The table lists the change in volume per atom, density of states near the Fermi level and distance to the site's neighbours of 11 point defects in crystals that contain platinum, calculated with r2SCAN in the unnamed code.

| crystal | crystal structure | defect | change in volume (%) | DOS within 0.4 eV of the Fermi level (states/eV per atom) | mean distance to neighbours (Å) |
|---|---|---|---|---|---|
| CoPtO2 | R-3m | Cl-doped, cell of 28 atoms | 3.99 | 0.39 | 2.10 |
| Co13Pt3 | P-6m2 | Ga-doped, cell of 48 atoms | -0.46 | 0.81 | 2.58 |
| BaPtSi3 | I4mm | Au-doped, cell of 25 atoms | 1.02 | 0.31 | 2.60 |
| Ti3PtSi4 | Pm | W-doped, cell of 32 atoms | -0.26 | 0.55 | 2.61 |
| CoPtSiGe | Pmc2_1 | Ga-doped, cell of 32 atoms | 1.94 | 0.28 | 2.64 |
| ThLaPt4Si4 | Cmmm | Ga-doped, cell of 30 atoms | 1.17 | 0.47 | 2.65 |
| CuPt | R-3m | Au-doped, cell of 32 atoms | 0.51 | 0.46 | 2.71 |
| Pt5Rh3 | I4/mmm | 20% Zn | -2.00 | 1.03 | 2.73 |
| Pt | fcc | Ir-doped, cell of 27 atoms | -0.27 | 1.47 | 2.77 |
| Pt3Rh | P4/mmm | Pd-doped, +2.4% biaxial strain in the (001) plane, cell of 32 atoms | -0.09 | 1.56 | 2.77 |
| Al3Pt2 | P-3m1 | Zn-doped, cell of 45 atoms | 0.01 | 0.19 | 2.80 |

In terms of density of states near the Fermi level, Pd-doped Pt3Rh comes top with 1.56 states/eV per atom and Zn-doped Al3Pt2 bottom with 0.19 states/eV per atom. There is a broad tendency for the change in volume per atom to fall as the density of states near the Fermi level rises, with some exceptions. Cl-doped CoPtO2 does not follow this pattern: its density of states near the Fermi level is higher than that of Zn-doped Al3Pt2 (0.39 states/eV per atom against 0.19 states/eV per atom), yet its change in volume per atom is larger (3.99 % against 0.01 %). Averaged over the 4 crystals that contain silicon, the density of states near the Fermi level is 0.40 states/eV per atom, compared with 0.84 states/eV per atom for the others.